For 11 crystals of space group Cm that contain phosphorus we calculated the band gap, maximum zone-centre phonon frequency without LO shift, mean nearest-neighbour distance and density with PBEsol, using the unnamed plane-wave code, and the results are collected in the table below. As is usual for PBEsol, the calculated band gaps are likely smaller than measured ones. Calculations of this kind do not show whether all of these crystals can be made, and some of them exist only on paper.

| crystal | band gap (eV) | max. phonon at Γ, no LO shift (cm⁻¹) | mean nearest-neighbour distance (Å) | density (g/cm³) |
|---|---|---|---|---|
| Ga3BP3N | 0.000 | 776 | 1.98 | 4.33 |
| Al2In4P3N3 | 0.000 | 519 | 2.17 | 4.98 |
| In5BP6 | 0.573 | 581 | 2.30 | 4.75 |
| AlGa5As2P4 | 1.291 | 427 | 2.37 | 4.29 |
| Ga4SbP3 | 0.281 | 371 | 2.38 | 4.66 |
| AlIn3P4 | 1.129 | 394 | 2.45 | 4.28 |
| Ga2In2BiP3 | 0.000 | 339 | 2.46 | 5.52 |
| Al2In3SbP4 | 0.760 | 421 | 2.46 | 4.29 |
| AlIn5As2P4 | 0.601 | 395 | 2.48 | 4.78 |
| TaNbP2 | 0.000 | 430 | 2.51 | 8.99 |
| AlIn4Sb2P3 | 0.000 | 396 | 2.54 | 4.96 |

The density tends to run against the band gap, being lower for most crystals whose band gap is larger. AlIn5As2P4 and Ga3BP3N run against this tendency. Although the band gap of AlIn5As2P4 is larger, 0.601 eV as against 0.000 eV, its density (4.78 g/cm³) is higher than that of Ga3BP3N (4.33 g/cm³). The mean band gap is 0.630 eV among the 6 crystals that contain aluminium and 0.171 eV among those that do not.